A table of point defects in crystals that contain aluminium with their distance to the site's neighbours and change in volume per atom

Let us work through a set of 11 point defects in crystals that contain aluminium. Their distance to the site's neighbours and change in volume per atom were calculated with SevenNet at the SevenNet-0 level and are listed below.

| crystal | crystal structure | defect | mean distance to neighbours (Å) | change in volume (%) |
|---|---|---|---|---|
| Al3GaO6 | R3 | Sn-doped, cell of 40 atoms | 2.075 | 3.284 |
| AlB5Sb6 | P3m1 | Sn-doped, cell of 48 atoms | 2.732 | 2.704 |
| AlAs | zinc blende | Eu-doped, cell of 54 atoms | 2.831 | 2.312 |
| AlGa5N6 | P31m | 16.7% C | 1.987 | 2.067 |
| TiTaAl6 | Cmmm | Sn-doped, cell of 32 atoms | 2.913 | 1.666 |
| Al10WMo | P312 | Sn-doped, cell of 36 atoms | 2.874 | 1.209 |
| Al3InN4 | Pm-3m | 3.12% C | 2.152 | 0.420 |
| AlInAsP | P3m1 | Si-doped, cell of 36 atoms | 2.528 | -0.075 |
| Ti5Al2C3 | R-3m | Ga-doped, cell of 40 atoms | 2.979 | -0.205 |
| LaAlO3 | R-3c | Eu-doped, cell of 40 atoms | 2.701 | -0.329 |
| MnAl2FeRh4 | P4/mmm | Co-doped, cell of 32 atoms | 2.603 | -0.574 |

Of all the crystals listed, Ga-doped Ti5Al2C3 has the largest distance to the site's neighbours, 2.979 Å, while AlGa5N6 with 16.7% C has the smallest, 1.987 Å. There is no obvious tendency linking distance to the site's neighbours and change in volume per atom among these crystals. Sn-doped AlB5Sb6 and Eu-doped LaAlO3 have almost equal distance to the site's neighbours, 2.732 Å and 2.701 Å. Their change in volume per atom, however, is quite different, 2.704 % for Sn-doped AlB5Sb6 and -0.329 % for Eu-doped LaAlO3.